A look at minimum direct gaps across crystals that contain gallium

We calculated minimum direct gaps for 10 crystals that contain gallium with AM05, using Elk 10.4.9, and put the results in the table below. The structures themselves were relaxed beforehand with PBE. Just to be clear, the mean atomic mass comes from the formula, not from the calculations.

```
crystal	structure	minimum direct gap (eV)	mean atomic mass (u)
GaAs	wurtzite	0.167	72
AlGaSbAs	R3m	0.244	73
GaCuAsCl	I2_12_12_1	0.330	61
AlGa2As3	P3m1	0.501	65
Sc5Ga2N7	C2/m	0.991	33
GaP	wurtzite	1.251	50
GaAlP2	P-4m2	1.667	40
GaN	wurtzite	1.762	42
YScGaN3	P3m1	1.762	41
AlGa2N3	P3m1	2.183	35
```

Mean atomic mass and minimum direct gap mostly pull in opposite directions in this table. One exception is GaN against Sc5Ga2N7: GaN has the higher mean atomic mass (42 u versus 33 u), but its minimum direct gap is larger, 1.762 eV versus 0.991 eV. Minimum direct gap decreases step by step as one element moves down its group: GaN 1.762 eV, GaP 1.251 eV, GaAs 0.167 eV.